This page collects calculated defect formation energy and density of states near the Fermi level for 11 point defects in crystals that contain silicon. The calculations used PBEsol as implemented in GPAW.

| crystal | crystal structure | defect | defect formation energy (eV) | DOS within 0.4 eV of the Fermi level (states/eV per atom) |
|---|---|---|---|---|
| LaYSi | I4/mmm | Y vacancy, cell of 29 atoms | 0.436 | 0.99 |
| TiTaNb2Si4 | Pmm2 | Ti-on-Nb antisite (next to 6 Si and 4 Ti), cell of 32 atoms | −0.151 | 0.53 |
| TiNiSi2 | Pmmn | Ti vacancy, cell of 31 atoms | 1.729 | 0.47 |
| HfTiSi2 | Pmc2_1 | Ti vacancy, cell of 31 atoms | 3.579 | 0.42 |
| WSiC2 | P3m1 | W vacancy (site 1 of 2), −0.5% biaxial strain in the (0001) plane, cell of 31 atoms | 3.569 | 0.36 |
| TaSiC2 | P3m1 | Si-on-C antisite (site 5 of 6), cell of 36 atoms | 1.988 | 0.31 |
| WMoSi4 | Cmmm | Si vacancy (next to 3 Mo, 5 Si and 2 W), cell of 35 atoms | 3.101 | 0.31 |
| HfTiSi4 | Amm2 | Si vacancy (site 2 of 4), cell of 29 atoms | 0.980 | 0.29 |
| PdSi | Pnma | Pd interstitial, cell of 33 atoms | 2.536 | 0.27 |
| W2MoSi6 | Fmmm | Si-on-W antisite, cell of 27 atoms | 4.480 | 0.23 |
| Si6GeC5 | Cm | Si vacancy (site 2 of 6), cell of 35 atoms | 5.737 | 0.20 |

The Y vacancy in LaYSi has the highest density of states near the Fermi level, at 0.99 states/eV per atom. The Si vacancy in Si6GeC5 has the lowest, at 0.20 states/eV per atom. Sorting by density of states near the Fermi level roughly reverses the order by defect formation energy: a higher density of states near the Fermi level mostly goes with a lower defect formation energy. The Ti vacancy in HfTiSi2 and the Si vacancy in HfTiSi4 break the pattern. The Ti vacancy in HfTiSi2 has the higher density of states near the Fermi level, 0.42 states/eV per atom to 0.29 states/eV per atom, but its defect formation energy is higher, 3.579 eV to 0.980 eV. Defect energies are given for neutral defects, with atoms exchanged with the pure elements.